# Computed volume per atom, formation energy and density of crystals that contain silicon

Listed below are the volume per atom, formation energy and density of 19 crystals that contain silicon. The values were calculated with MACE 0.3.16 at the MACE-MPA-0+D3(BJ) level. Mean atomic masses were obtained from the formulae rather than from the calculations.

| crystal | structure | volume per atom (Å³) | formation energy (eV/atom) | density (g/cm³) | mean atomic mass (u) |
|---|---|---|---|---|---|
| SiGeSn | C2/m | 25.123 | 0.0780 | 4.834 | 73.1 |
| Be2SiGeAs3P | P1 | 18.446 | -0.2119 | 4.214 | 46.8 |
| Mg3ZnSi4P8 | P1 | 20.144 | -0.3855 | 2.568 | 31.2 |
| SiGe3S8 | I-42m | 21.678 | -0.4549 | 3.207 | 41.9 |
| ScSiSe3 | R-3 | 23.433 | -1.1080 | 4.393 | 62.0 |
| Si3N4 | I-43d | 9.579 | -1.1911 | 3.474 | 20.0 |
| SiPbCl6 | P312 | 30.625 | -1.2427 | 3.036 | 56.0 |
| MgSiN2 | I-42d | 10.540 | -1.3359 | 3.167 | 20.1 |
| Y6ZnSiN8 | Pm | 15.733 | -1.3665 | 4.875 | 46.2 |
| SnSiO4 | Pmn2_1 | 10.061 | -2.2798 | 5.799 | 35.1 |
| Si2GeSnO8 | Pm | 9.392 | -2.3114 | 5.533 | 31.3 |
| SiGeO4 | Pmn2_1 | 8.737 | -2.3739 | 5.218 | 27.5 |
| CaLiSiHO4 | P2_1 | 10.815 | -2.7046 | 2.689 | 17.5 |
| Zr2SiGeO8 | R3m | 25.110 | -2.7284 | 2.266 | 34.3 |
| ZrSiO4 | P-4m2 | 10.347 | -2.7710 | 4.903 | 30.6 |
| BaSr2Si6N2O12 | P-3 | 13.162 | -2.8970 | 3.845 | 30.5 |
| TiSi3O8 | Immm | 8.536 | -2.9361 | 4.217 | 21.7 |
| HfSiO4 | C2/c | 18.541 | -3.1414 | 4.039 | 45.1 |
| HfSiO4 | Cmmm | 10.035 | -3.1897 | 7.462 | 45.1 |

The largest volume per atom is found for SiPbCl6 (30.625 Å³), the smallest for TiSi3O8 (8.536 Å³). As a general tendency, crystals whose mean atomic mass is higher also have a larger volume per atom. One counterexample is found in Si2GeSnO8, whose mean atomic mass is higher than that of CaLiSiHO4 (31.3 u against 17.5 u) while its volume per atom is smaller (9.392 Å³ against 10.815 Å³). The trend is also broken by HfSiO4 (Cmmm) and Mg3ZnSi4P8, since the mean atomic mass of HfSiO4 (Cmmm) (45.1 u) is higher than that of Mg3ZnSi4P8 (31.2 u), while the volume per atom of HfSiO4 (Cmmm) (10.035 Å³) is smaller than that of Mg3ZnSi4P8 (20.144 Å³). The mean volume per atom is 12.474 Å³ for the 10 members that contain oxygen and 19.478 Å³ for the remainder of the set.